## Data brief: Poisson's ratio and elastic constant C12 of crystals that contain nitrogen

For 9 crystals that contain nitrogen, the Poisson's ratio and elastic constant C12 were calculated with SevenNet-l3i5 using SevenNet 0.13.0. The results are tabulated below.

```
crystal,structure,Poisson's ratio,C12 (GPa)
ZrMo3CN3,P3m1,0.3647,296
AlBN2,R3m,0.3264,229
NaAu2N,P4/mmm,0.3776,128
Ta2VN3,R32,0.2879,206
TiMoCN,P4/mmm,0.3327,316
TaAlN2,P-3m1,0.2513,191
ZrTiNb2N4,P4mm,0.3170,259
Hf2NbMoN4,I-4m2,0.3869,196
Nb5MoC3N3,P3m1,0.3291,205
```

Sorting by the Poisson's ratio did not bring the elastic constant C12 into any clear order here.